Each row of the table is one of 9 crystals of space group Cm that contain tin. The columns give the volume per atom, formation energy and density. These are results of LDA calculations in CP2K.

| crystal | volume per atom (Å³) | formation energy (eV/atom) | density (g/cm³) |
|---|---|---|---|
| Si3Ge5SnPb | 23.251 | 0.10 | 5.523 |
| CdSnI3Br | 34.874 | -0.92 | 5.490 |
| SiSnC | 16.075 | 0.56 | 5.468 |
| GeSnSb4Te2S6 | 24.534 | -0.28 | 5.443 |
| Si4GeSn2C5 | 13.013 | 0.42 | 5.130 |
| SiGe2Sn | 23.679 | 0.07 | 5.120 |
| Si3GeSn3 | 25.034 | 0.10 | 4.861 |
| Si5GeSnC3 | 13.901 | 0.24 | 4.394 |
| SnC7 | 9.986 | 0.76 | 4.215 |

As a rule, a larger volume per atom goes with a lower formation energy in this table. The tendency does not hold for Si3GeSn3 and SiGe2Sn. The volume per atom of Si3GeSn3 is 25.034 Å³, that of SiGe2Sn is 23.679 Å³. The formation energy of Si3GeSn3 is 0.10 eV/atom, that of SiGe2Sn is 0.07 eV/atom, so it is higher for Si3GeSn3. SnC7 has the highest formation energy, with 0.76 eV/atom. CdSnI3Br has the lowest, with -0.92 eV/atom.

With LDA, calculated volumes usually come out slightly below measured values. As a result, densities come out slightly high.